# Density of states near the Fermi level and volume per atom across crystals that contain vanadium

For 10 crystals that contain vanadium, the density of states near the Fermi level and volume per atom were computed at the PBEsol level with VASP. The table gives the results.

| crystal | DOS within 0.2 eV of the Fermi level (states/eV per atom) | volume per atom (Å³) |
|---|---|---|
| NbV2N3 (P-6) | 0.281 | 9.9 |
| Ta3VC2N2 (P3m1) | 0.581 | 10.5 |
| Sc4VN5 (R-3m) | 0.193 | 10.5 |
| VAlB (Cmcm) | 0.620 | 10.8 |
| V2GaNiN (P4/mmm) | 0.574 | 11.3 |
| VNi2Si (Pmc2_1) | 0.837 | 11.5 |
| NbVC (P4/nmm) | 0.444 | 11.9 |
| V5Ir (Cmmm) | 0.775 | 13.0 |
| VRe3 (Cmmm) | 0.915 | 14.2 |
| CsV2P2 (I4/mmm) | 0.870 | 22.2 |

At the top of the volume per atom range stands CsV2P2 with 22.2 Å³. At the bottom stands NbV2N3 with 9.9 Å³. The table shows a tendency for the volume per atom to rise along with the density of states near the Fermi level. VAlB and NbVC go against this tendency. VAlB has the higher density of states near the Fermi level (0.620 states/eV per atom against 0.444 states/eV per atom), yet its volume per atom, 10.8 Å³, is smaller than that of NbVC, 11.9 Å³.